Calculated formation energy and lattice parameter a of crystals of space group P-6m2 that contain phosphorus

The table below lists the formation energy and lattice parameter a of 6 crystals of space group P-6m2 that contain phosphorus, as I calculated them with LDA in the unnamed code. The column with the mean atomic mass is taken from the formula, not from the calculations.

| crystal | formation energy (eV/atom) | mean atomic mass (u) | a (Å) |
|---|---|---|---|
| Y2GaP3 | -0.914 | 57 | 3.80 |
| Sc2GaP3 | -0.902 | 42 | 3.64 |
| Lu2GaP3 | -0.890 | 85 | 3.73 |
| Ti2GaP3 | -0.738 | 43 | 3.43 |
| AlBPN | -0.553 | 21 | 3.14 |
| B2PN | 0.085 | 17 | 2.89 |

Where the formation energy is higher, the lattice parameter a tends to be smaller. I note Lu2GaP3 and Sc2GaP3 as one departure from the rule. The formation energy of Lu2GaP3 (-0.890 eV/atom) is higher than that of Sc2GaP3 (-0.902 eV/atom), and still its lattice parameter a, 3.73 Å, is larger than 3.64 Å. No crystal here has a lattice parameter a above that of Y2GaP3 (3.80 Å) or below that of B2PN (2.89 Å).